# Density, volume per atom and formation energy of crystals that contain palladium

We consider 10 crystals that contain palladium. Their density, volume per atom and formation energy were calculated at the PBEsol level with VASP and are listed in the table. The mean atomic mass is given for reference and follows from the formula, not from the calculations.

```
crystal         structure  density (g/cm³)  volume per atom (Å³)  mean atomic mass (u)  formation energy (eV/atom)
Co3PdRuSi10          Imm2             5.44                  13.5                  44.3                       -0.48
Fe2CoPd              Pmmm             9.53                  12.1                  69.3                        0.04
Ni3Pd                R-3m            10.09                  11.6                  70.6                        0.08
Ag2PdO2              Immm             8.87                  13.3                  70.8                       -0.24
MnNi9PdPt            P4mm            10.78                  11.4                  73.7                       -0.04
Pd2Si        antifluorite             8.84                  15.1                  80.3                       -0.66
PdPtSiGe               Cm            10.88                  15.4                 100.6                       -0.60
MgAuPd2          P4_2/mmc            11.56                  15.6                 108.5                       -0.46
Sc2PdPtBi2            R3m            10.08                  22.2                 134.9                       -0.91
PdPtTe2             P-6m2            10.90                  21.2                 139.2                       -0.30
```

Of all entries, Sc2PdPtBi2 shows the largest volume per atom and MnNi9PdPt the smallest, at 22.2 Å³ and 11.4 Å³ respectively. Crystals with a higher mean atomic mass tend to have a larger volume per atom as well, although the trend is not strict. An example that departs from the trend is MnNi9PdPt. Its mean atomic mass of 73.7 u lies above the 44.3 u of Co3PdRuSi10, yet its volume per atom is smaller: 11.4 Å³ against 13.5 Å³. Taking only the 4 crystals that contain platinum, the mean volume per atom comes to 17.6 Å³. Over all other entries it is 13.5 Å³.

Calculations of this kind do not show whether all of these crystals can be made, and some of them exist only on paper.